Calculations with r2SCAN, run in VASP 6.6.1, provide the density, heat capacity at 300 K and mean nearest-neighbour distance of the 10 crystals of two elements listed below.

```
crystal  structure  density (g/cm³)  isobaric heat capacity at 300 K (J/(K·mol of atoms))  mean nearest-neighbour distance (Å)
OsRe          Pmma           21.796                                                  24.5                                 2.69
TaPt          Pmma           19.230                                                  25.1                                 2.79
HfSi          Cmcm           10.190                                                  22.4                                 2.56
V3Mo         Fm-3m            7.462                                                  24.1                                 2.62
VCr      CsCl type            7.052                                                  23.0                                 2.51
NiSi2     fluorite            4.895                                                  21.8                                 2.33
InP       wurtzite            4.707                                                  22.6                                 2.55
BaSi2       P4_332            4.205                                                  23.2                                 2.76
Al2O3         R-3c            3.994                                                  15.7                                 1.86
BeO       P4_2/mnm            2.908                                                  13.1                                 1.61
```

As a rule, those crystals whose heat capacity at 300 K is higher also have a mean nearest-neighbour distance that is larger. Not every crystal fits. VCr has a higher heat capacity at 300 K than HfSi (23.0 J/(K·mol of atoms) against 22.4 J/(K·mol of atoms)), but a smaller mean nearest-neighbour distance (2.51 Å against 2.56 Å).